### Crystals of two elements: formation energy, density and volume per atom

We ran PBE calculations in GPAW on 10 crystals of two elements, and what you see in the table are the resulting formation energy, density and volume per atom. Unlike the other values, the mean atomic mass doesn't come from a calculation. The formula fixes it.

```
crystal  structure  formation energy (eV/atom)  density (g/cm³)  volume per atom (Å³)  mean atomic mass (u)
BP       rock salt                      0.6402             3.43                  10.1                  20.9
Ge7Pb5          P3                      0.2427             6.84                  31.2                 128.7
Si3Sn        P-3m1                      0.1526             3.52                  24.0                  50.7
LiSb2         Pa-3                      0.0898             5.71                  24.3                  83.5
Al3Au        Fm-3m                     −0.0212             6.65                  17.3                  69.5
SnP      rock salt                     −0.0315             5.71                  21.8                  74.8
CaH2        rutile                     −0.4463             1.48                  15.7                  14.0
Nb5P6     P6_3/mcm                     −0.7111             5.78                  17.0                  59.1
TaP2          C2/m                     −0.7124             8.36                  16.1                  81.0
Fe2O3       I4/mmm                     −0.9998             3.56                  14.9                  31.9
```

- If you sort by volume per atom, you'll see that the mean atomic mass mostly goes up along with it, so a larger volume per atom tends to come with a higher mean atomic mass.
- If you compare Si3Sn with TaP2, it goes against the trend. Si3Sn has the larger volume per atom (24.0 Å³ against 16.1 Å³), and still its mean atomic mass (50.7 u) is lower than that of TaP2 (81.0 u).
- For volume per atom, the two ends are Ge7Pb5 at 31.2 Å³ and BP at 10.1 Å³.